Crystals that contain oxygen with their computed formation energy, shear modulus and elastic constant C11

The table below lists the formation energy, shear modulus and elastic constant C11 of 9 crystals that contain oxygen. All values were calculated with MACE-MPA-0 in MACE.

```
crystal	formation energy (eV/atom)	shear modulus (GPa)	C11 (GPa)
LaYTi2O6 (Fm-3m)	-3.2348	83.6	366.15
LiTaO2 (P6_3/mmc)	-2.4217	97.4	338.30
AlGa2InO6 (R3)	-2.1788	83.6	335.47
YTi2TaO8 (I-4m2)	-3.1543	36.5	311.65
HfPbO3 (P4/mbm)	-2.7210	85.4	252.60
InAgGe2O6 (R-3)	-1.4437	22.1	237.16
ZrSO (P2_13)	-2.5531	51.8	204.16
CuPbO2 (P4/mmm)	-0.8598	37.2	189.95
Na3IO (Pm-3m)	-1.3682	26.4	59.82
```

The highest formation energy in the table belongs to CuPbO2, at -0.8598 eV/atom. At the other end, LaYTi2O6 has the lowest formation energy, at -3.2348 eV/atom. There is a general tendency for a higher elastic constant C11 to go with a lower formation energy. Do not expect it to hold for every pair. A case that breaks the pattern is LiTaO2. Its elastic constant C11 of 338.30 GPa is higher than the 311.65 GPa of YTi2TaO8, and yet its formation energy, at -2.4217 eV/atom, is higher than the -3.1543 eV/atom of YTi2TaO8.